The values of maximum atomic spin moment, Fermi velocity and degree of spin polarisation near the Fermi level shown here for 9 crystals of two elements come from revPBE calculations carried out in VASP 6.6.1. Before these calculations, all structures had been relaxed using PBE. The mean atomic mass was worked out from the formula of each crystal, not from the calculations.

| crystal | structure | max. spin moment of an atom (μB) | mean atomic mass (u) | mean Fermi velocity (×10⁵ m/s) | degree of spin polarisation (%) |
|---|---|---|---|---|---|
| Ni2Pd | P-3m1 | 0.75 | 74.6 | 2.502 | 77.3 |
| Fe3Pt | Cu3Au type | 2.75 | 90.7 | 2.902 | 66.5 |
| FeNi | C2/m | 2.63 | 57.3 | 2.763 | 65.9 |
| FeSi | rock salt | 1.47 | 42.0 | 2.596 | 61.5 |
| FeNi3 | Cu3Au type | 2.92 | 58.0 | 3.204 | 61.0 |
| Co3Rh | Cmmm | 1.86 | 69.9 | 2.839 | 59.8 |
| NiPt | P4/mmm | 0.77 | 126.9 | 3.213 | 58.8 |
| Co3Rh | Cu3Au type | 1.80 | 69.9 | 2.840 | 56.6 |
| Co3Rh | P-6m2 | 1.79 | 69.9 | 3.227 | 47.5 |

The Fermi velocity ranges from 2.502 ×10⁵ m/s for Ni2Pd up to 3.227 ×10⁵ m/s for Co3Rh (P-6m2). There is a general tendency here: where the degree of spin polarisation near the Fermi level is higher, the Fermi velocity is usually lower. One exception is Fe3Pt against FeSi: Fe3Pt has the higher degree of spin polarisation near the Fermi level (66.5 % against 61.5 %), yet its Fermi velocity is higher, at 2.902 ×10⁵ m/s compared with 2.596 ×10⁵ m/s.